## Results for crystals that contain tantalum: Young's modulus and longitudinal speed of sound

The table below lists the Young's modulus and longitudinal speed of sound of 10 crystals that contain tantalum, as they were calculated with SevenNet-l3i5 in SevenNet.

| crystal | Young's modulus (GPa) | longitudinal speed of sound (km/s) |
|---|---|---|
| TiTaVC3 (Imm2) | 428 | 7.84 |
| Na3TaSb2O9 (P-3m1) | 265 | 7.44 |
| Zr4TaNbW2C8 (P-1) | 376 | 7.05 |
| TaNbN2 (Pmma) | 415 | 6.84 |
| HfTaNbC3 (I4mm) | 412 | 6.58 |
| TiTaWC3 (Imm2) | 347 | 6.46 |
| LuY5Ta2O14 (C2/m) | 181 | 5.87 |
| TiTa2Nb5C4 (P3m1) | 210 | 5.83 |
| TaMoSiC (R3m) | 182 | 5.39 |
| Cs2TaCl6 (Fm-3m) | 8 | 1.89 |

The longitudinal speed of sound and the Young's modulus went largely together: a higher longitudinal speed of sound usually came with a higher Young's modulus. One exception was Na3TaSb2O9: its longitudinal speed of sound was higher than that of HfTaNbC3 (7.44 km/s against 6.58 km/s), yet its Young's modulus, 265 GPa, was lower than the 412 GPa of HfTaNbC3. The Young's modulus ranged from 8 GPa for Cs2TaCl6 to 428 GPa for TiTaVC3.